For 19 crystals of three elements we have calculated the band gaps with LDA+U, using SIESTA, and the results are collected in the following table. Before these calculations were made, the structures were relaxed with PBE, a different method. Unlike the other columns, the mean atomic mass is not calculated but follows from the formula alone.

| crystal | structure | mean atomic mass (u) | band gap (eV) |
|---|---|---|---|
| Si2SnO6 | C2 | 30.10 | 3.063 |
| LiCrO2 | C2/m | 22.73 | 2.529 |
| NaCrO2 | C2/m | 26.75 | 2.392 |
| TiZnO3 | R-3 | 32.25 | 3.313 |
| CoNiO3 | R3c | 33.12 | 0.000 |
| ZrHf3O8 | C222 | 62.89 | 4.003 |
| SrTiO3 | P4mm | 36.70 | 2.047 |
| Si2GeO6 | C2 | 24.98 | 4.168 |
| TiC2O6 | C222 | 18.65 | 2.779 |
| SiGeO4 | F-43m | 27.45 | 3.853 |
| CrCdF4 | I4/mcm | 40.07 | 1.126 |
| TiZnO3 | Pna2_1 | 32.25 | 3.277 |
| VAsO4 | Cmcm | 31.64 | 1.020 |
| CuCrO2 | C2/m | 36.88 | 1.905 |
| Ti2N2O | Cmc2_1 | 27.95 | 2.117 |
| CaSnO3 | I4/mcm | 41.36 | 1.848 |
| HfSiO4 | F-43m | 45.10 | 5.069 |
| Si2N2O | Cmc2_1 | 20.04 | 5.243 |
| Ge2N2O | Cmc2_1 | 37.85 | 2.584 |

The largest band gap in the table belongs to Si2N2O (5.243 eV), the smallest to CoNiO3 (0.000 eV). If one sorts the table by band gap, the mean atomic mass shows no clear pattern along the list. Averaged over the 5 crystals that contain silicon, the band gap comes to 4.279 eV, compared with 2.210 eV for the rest.